# Computed values for gallium-doped crystals that contain indium: distance to the site's neighbours, change in volume per atom and substitution energy

Below, 15 gallium-doped crystals that contain indium are compared by their distance to the site's neighbours, change in volume per atom and substitution energy, each calculated with MACE-MPA-0 as implemented in MACE.

```
crystal       crystal structure                      defect  mean distance to neighbours (Å)  change in volume (%)  substitution energy (eV)
Nb3In                     Pm-3n  Ga-doped, cell of 32 atoms                            2.872                  −1.1                     −0.82
Zn5In                       R32  Ga-doped, cell of 24 atoms                            2.846                   1.2                      0.08
AlIn2Sb3                  I-4m2  Ga-doped, cell of 30 atoms                            2.723                   0.0                     −0.01
InSb                zinc blende  Ga-doped, cell of 32 atoms                            2.711                  −1.2                     −0.07
InAgSe2                    R-3m  Ga-doped, cell of 28 atoms                            2.698                  −1.3                      0.28
Al2In5Sb3As4                R3m  Ga-doped, cell of 42 atoms                            2.684                   0.3                      0.09
LiInTe2                   I-42d  Ga-doped, cell of 32 atoms                            2.670                  −1.1                      0.02
InNi3Sn2                 P6/mmm  Ga-doped, cell of 36 atoms                            2.564                  −0.8                     −0.15
AlIn3Sb2P2                   Cm  Ga-doped, cell of 32 atoms                            2.564                   0.4                      0.30
Sc3InB                    Pm-3m  Ga-doped, cell of 35 atoms                            2.506                   3.1                      1.46
In2AsP                      R3m  Ga-doped, cell of 28 atoms                            2.487                  −1.5                     −0.26
AlInP2                    P-4m2  Ga-doped, cell of 32 atoms                            2.417                   0.2                      0.47
Sc2Al2InN5                 R-3m  Ga-doped, cell of 40 atoms                            2.148                   0.5                      2.20
ScAlIn2O6                    R3  Ga-doped, cell of 40 atoms                            2.032                   0.9                      2.80
In2CdO4                  spinel  Ga-doped, cell of 28 atoms                            1.969                  −2.2                     −0.67
```

Looking down the table, the crystals with a higher substitution energy mostly show a larger change in volume per atom as well. Not every crystal follows this pattern. Compare Ga-doped InAgSe2 and Ga-doped AlIn2Sb3, whose substitution energy values are 0.28 eV and −0.01 eV, respectively. Although the substitution energy of Ga-doped InAgSe2 is higher, its change in volume per atom (−1.3 %) is smaller than that of Ga-doped AlIn2Sb3 (0.0 %).

All defects considered here are neutral. Their energies are for atoms exchanged with the pure elements.